## Computed density and band gap of selected crystals that contain yttrium

For 17 crystals that contain yttrium, the density and band gap given below were obtained from r2SCAN calculations performed in the unnamed code. The column for mean atomic mass is derived from the formula and does not depend on the calculations.

| crystal | structure | mean atomic mass (u) | density (g/cm³) | band gap (eV) |
|---|---|---|---|---|
| YScSiGeO7 | P1 | 32 | 4.1 | 5.304 |
| YP | rock salt | 60 | 4.3 | 0.000 |
| Y2GaP3 | P-6m2 | 57 | 4.4 | 0.000 |
| YAl3Ga2N6 | Cm | 33 | 4.6 | 2.918 |
| Y5Si3Ge | P6_3/mcm | 67 | 4.7 | 0.000 |
| YSc3O6 | Pmn2_1 | 32 | 4.8 | 3.082 |
| Li2YInO4 | I-4m2 | 35 | 5.0 | 3.237 |
| Y3N2 | R-3m | 59 | 5.3 | 0.000 |
| YTiO3 | cubic perovskite | 37 | 5.3 | 0.000 |
| YAlO3 | R-3c | 33 | 5.4 | 5.671 |
| YAuS2 | R-3m | 87 | 5.4 | 2.139 |
| YSn3 | Fm-3m | 111 | 6.7 | 0.000 |
| YCd4SbO4 | P4/mmm | 72 | 6.7 | 0.330 |
| YAlIn2N4 | Pmm2 | 50 | 6.8 | 0.697 |
| Y4InAgHg2 | R-3m | 122 | 8.0 | 0.000 |
| YBi3Se2O4 | Amm2 | 94 | 8.5 | 1.827 |
| Y4Pt4GeSn3 | P-43m | 130 | 9.2 | 0.000 |

A higher mean atomic mass generally goes with a higher density in this set. YP and YAlO3 depart from this tendency. YP has the higher mean atomic mass (60 u against 33 u), yet its density (4.3 g/cm³) is lower than that of YAlO3 (5.4 g/cm³). Although its atoms are heavier, YP is the less dense of the two, because they take up more room, 22.94 Å³ per atom against 10.09 Å³ for YAlO3. As density is the mean atomic mass divided by the volume per atom, this accounts fully for the difference. A similar departure occurs for Y5Si3Ge and YAlIn2N4. Although Y5Si3Ge has the higher mean atomic mass (67 u, compared with 50 u for YAlIn2N4), the density of Y5Si3Ge is lower, at 4.7 g/cm³ against 6.8 g/cm³. The volume per atom is 23.55 Å³ for Y5Si3Ge and 12.21 Å³ for YAlIn2N4. This difference outweighs the heavier atoms of Y5Si3Ge, which is why Y5Si3Ge is the less dense crystal. Y4Pt4GeSn3 has the highest density in the table (9.2 g/cm³), and YScSiGeO7 the lowest density (4.1 g/cm³).